The following table covers 13 crystals that contain arsenic. Their maximum zone-centre phonon frequency without LO shift and density are not measured values but results of PBE calculations that I carried out with GPAW.

| crystal | max. phonon at Γ, no LO shift (cm⁻¹) | density (g/cm³) |
|---|---|---|
| RuOsAs4 (P2/m) | 302 | 9.5 |
| Ga2BiAs (P-4m2) | 208 | 6.2 |
| In4AsP3 (P-4m2) | 313 | 4.8 |
| GaInBiAs (Pmm2) | 204 | 6.2 |
| CaCdAsI (Pmm2) | 228 | 3.7 |
| LiZnAs (half-Heusler) | 316 | 4.6 |
| InBAs2 (P-4m2) | 562 | 5.5 |
| In4SbAs2P (Pm) | 284 | 5.2 |
| NbSiAs (P4/nmm) | 409 | 6.6 |
| Ga3SbAs2 (P3m1) | 251 | 5.1 |
| NbGeAsO6 (P312) | 697 | 4.9 |
| YAs (rock salt) | 177 | 5.5 |
| GaInAsP (R3m) | 308 | 4.8 |

Sorting the crystals by density does not bring their maximum zone-centre phonon frequencies without LO shift into any recognizable pattern. Of the crystals in the table, RuOsAs4 has the highest density (9.5 g/cm³) and CaCdAsI the lowest (3.7 g/cm³).